Computed formation energy, volume per atom and maximum atomic spin moment of crystals of space group Pnma

The table lists formation energy, volume per atom and maximum atomic spin moment for 11 crystals of space group Pnma. We compute every value with PBE+U, running VASP.

| crystal | formation energy (eV/atom) | volume per atom (Å³) | max. spin moment of an atom (μB) |
|---|---|---|---|
| Gd3NiGe2 | −0.76 | 23.2 | 7.01 |
| GdAlPd2 | −0.89 | 19.0 | 6.93 |
| GdIrC2 | 0.09 | 12.6 | 6.88 |
| EuTlCo | 0.11 | 23.6 | 6.78 |
| KMnSO4 | −1.83 | 17.1 | 4.72 |
| KVMnO4 | −2.29 | 14.5 | 4.61 |
| Rb2MnSnO3 | −1.68 | 24.5 | 4.48 |
| MnReO5 | −1.82 | 16.6 | 3.96 |
| LuCrO3 | −3.25 | 10.9 | 2.87 |
| SrCoSiO4 | −2.81 | 13.7 | 2.73 |
| Ni2BO3F | −2.08 | 9.9 | 1.81 |

EuTlCo has the highest formation energy in the table, 0.11 eV/atom, and LuCrO3 has the lowest, −3.25 eV/atom. If we compare any two crystals, the one with the higher formation energy most often has the larger maximum atomic spin moment as well.

Compare EuTlCo with Gd3NiGe2. With 0.11 eV/atom against −0.76 eV/atom, EuTlCo has the higher formation energy, yet its maximum atomic spin moment of 6.78 μB comes out smaller than the 7.01 μB we find for Gd3NiGe2. If we split the table, the 7 crystals that contain oxygen average −2.25 eV/atom in formation energy, while the rest average −0.36 eV/atom.